## Results for crystals that contain boron: formation energy, density and mean nearest-neighbour distance

Below are 9 crystals that contain boron with their formation energy, density and mean nearest-neighbour distance. All values come from PBE+D3(BJ) calculations run in VASP 6.6.1.

| crystal | structure | formation energy (eV/atom) | density (g/cm³) | mean nearest-neighbour distance (Å) |
|---|---|---|---|---|
| AlB2As3 | Amm2 | 0.604 | 3.815 | 2.065 |
| AlB7As8 | Fmm2 | 0.515 | 3.969 | 1.982 |
| AlB3Sb4 | C2/m | 0.416 | 5.707 | 2.219 |
| B4As2PN | Pmm2 | 0.313 | 3.349 | 1.727 |
| BSbP2 | P3m1 | 0.229 | 4.864 | 2.229 |
| Al3B5As8 | P3m1 | 0.228 | 4.643 | 2.126 |
| ScB5P6 | Amm2 | 0.191 | 2.550 | 1.900 |
| GaB3SbN3 | Cm | -0.106 | 4.473 | 1.606 |
| InB3SbN3 | Pmm2 | -0.117 | 3.312 | 1.599 |

The mean nearest-neighbour distance is largest for BSbP2 and smallest for InB3SbN3, with values of 2.229 Å and 1.599 Å. Sorting by density roughly sorts by mean nearest-neighbour distance too: a higher density mostly goes with a larger mean nearest-neighbour distance. The tendency does not hold for GaB3SbN3 and AlB2As3. With a density of 4.473 g/cm³ against 3.815 g/cm³, GaB3SbN3 still has a mean nearest-neighbour distance of 1.606 Å, which is smaller than the 2.065 Å of AlB2As3.